### Minimum direct gaps: calculated values for crystals that contain germanium

The table lists the minimum direct gaps of 14 crystals that contain germanium, calculated with PBE+D3(BJ) in VASP 6.6.1. Structural relaxation preceded the calculations and was done with PBE. The mean atomic masses are determined by the formulas, not by the calculations.

| crystal | structure | minimum direct gap (eV) | mean atomic mass (u) |
|---|---|---|---|
| SrCaGe | Pnma | 0.5 | 66.8 |
| GeSn3O8 | Immm | 0.6 | 46.4 |
| Ag4GeCS6 | Cm | 0.6 | 59.0 |
| GeSnO4 | P-42_1m | 0.7 | 42.6 |
| CsRbGe2Br6 | P4/mmm | 0.7 | 84.3 |
| Li4GeCS6 | Cm | 1.3 | 25.4 |
| GeSnO4 | P2/c | 1.3 | 42.6 |
| Na4GeCS6 | Cm | 1.4 | 30.7 |
| K4GeCS6 | P-62m | 1.9 | 36.1 |
| SiGeO4 | P2_1/c | 2.7 | 27.5 |
| SiGeO4 | Cmmm | 2.7 | 27.5 |
| Ge2N2O | Imm2 | 2.8 | 37.9 |
| GeO2 | P3_121 | 3.1 | 34.9 |
| SiGeO4 | C222_1 | 4.0 | 27.5 |

The minimum direct gap ranges from 0.5 eV for SrCaGe to 4.0 eV for SiGeO4 (C222_1). In most of the table, where the mean atomic mass is higher, the minimum direct gap is smaller. Compare Ge2N2O (mean atomic mass 37.9 u, minimum direct gap 2.8 eV) with Li4GeCS6 (mean atomic mass 25.4 u, minimum direct gap 1.3 eV). The mean atomic mass is higher for Ge2N2O, but the minimum direct gap is larger, contrary to the tendency.